The following table covers 8 crystals with the wurtzite structure. It shows their calculated lattice parameter a and band gap, obtained with PBE+D3 in CP2K 2026.2. The mean atomic mass follows from the formula alone. No calculation of the crystal is needed for it.

| crystal | a (Å) | band gap (eV) | mean atomic mass (u) |
|---|---|---|---|
| BN | 2.55 | 5.231 | 12 |
| MgO | 3.34 | 3.119 | 20 |
| ZnSe | 4.01 | 1.273 | 72 |
| ZnTe | 4.32 | 1.193 | 96 |
| CdS | 4.17 | 1.112 | 72 |
| CdSe | 4.34 | 0.605 | 96 |
| HgSe | 4.37 | 0.000 | 140 |
| InSb | 4.65 | 0.000 | 118 |

The largest lattice parameter a in this set belongs to InSb, and the smallest lattice parameter a belongs to BN. Their values are 4.65 Å and 2.55 Å. Compare the columns for band gap and lattice parameter a. Where the band gap is larger, the lattice parameter a is mostly smaller. The tendency does not hold everywhere. Take ZnTe and CdS. The band gap of ZnTe is 1.193 eV and that of CdS is 1.112 eV, so ZnTe has the larger band gap. Even so, the lattice parameter a of ZnTe is larger than that of CdS, 4.32 Å compared with 4.17 Å.